Computed density and volume per atom for crystals of space group P4/mmm

Calculated density and volume per atom for 15 crystals of space group P4/mmm follow. Method: PET-OMat-S, program: UPET. The mass column is derived from the formula alone.

\begin{tabular}{lrrr}
\hline
crystal & mean atomic mass (u) & density (g/cm³) & volume per atom (Å³) \\
\hline
Rb6BiAs & 100 & 3.76 & 44.04 \\
Ca2TiSnO6 & 34 & 4.51 & 12.63 \\
Al2Rh & 52 & 5.12 & 16.94 \\
V2GaAgO6 & 38 & 5.61 & 11.11 \\
KNb4O5F & 46 & 5.63 & 13.68 \\
Al5Ni2Cu3 & 44 & 5.80 & 12.69 \\
MgPbSe2 & 97 & 6.18 & 26.16 \\
GaCuSe2 & 73 & 6.45 & 18.74 \\
FeNiN & 43 & 7.37 & 9.66 \\
LaGa2BiO6 & 58 & 8.11 & 11.94 \\
ZnNiCu2 & 63 & 8.75 & 11.92 \\
Al5PtW2 & 87 & 9.42 & 15.37 \\
Al2CuIr & 77 & 9.50 & 13.54 \\
FeNiPd2 & 82 & 10.07 & 13.50 \\
Al2PtIr & 110 & 12.84 & 14.26 \\
\hline
\end{tabular}

The largest volume per atom in the table belongs to Rb6BiAs (44.04 Å³), the smallest to FeNiN (9.66 Å³). As a rule, the mean atomic mass is higher in crystals whose volume per atom is larger. An exception: Al2Rh has a larger volume per atom than FeNiPd2 (16.94 Å³, 13.50 Å³), while its mean atomic mass of 52 u is lower than the 82 u of FeNiPd2. KNb4O5F is also an exception: it has the larger volume per atom (13.68 Å³ against 11.92 Å³ for ZnNiCu2), yet its mean atomic mass is lower, at 46 u against 63 u. The volume per atom of KNb4O5F and FeNiPd2 is almost equal, 13.68 Å³ and 13.50 Å³. Their mean atomic mass differs clearly: 46 u against 82 u.